Worked example: mean nearest-neighbour distance and minimum direct gap for sheets that contain antimony

Below are 8 sheets that contain antimony. Their mean nearest-neighbour distance and minimum direct gap were computed at the PBE level with the unnamed plane-wave code.

```
crystal	mean nearest-neighbour distance (Å)	minimum direct gap (eV)
YGe2SbS5	2.6938	0.9
Ge2BiSbS5	2.7182	0.8
Bi2Sb2Te2SeS3	2.8009	0.7
Sb2As2Te5S	2.8174	0.5
SbAsTe2Se	2.8479	0.6
BiSbSe3	2.8634	0.9
InSbTe2Se	2.8815	0.2
ScGeSbTe4	2.9076	0.2
```

Compare any two crystals in the table. In most cases, the one with the larger minimum direct gap has the smaller mean nearest-neighbour distance. An example against the trend is BiSbSe3 compared with Bi2Sb2Te2SeS3. With 0.9 eV against 0.7 eV, BiSbSe3 has the larger minimum direct gap. Its mean nearest-neighbour distance, however, is larger: 2.8634 Å against 2.8009 Å. The mean minimum direct gap depends on the group. It is 0.4 eV for the 5 crystals that contain tellurium. It is 0.9 eV for those that do not.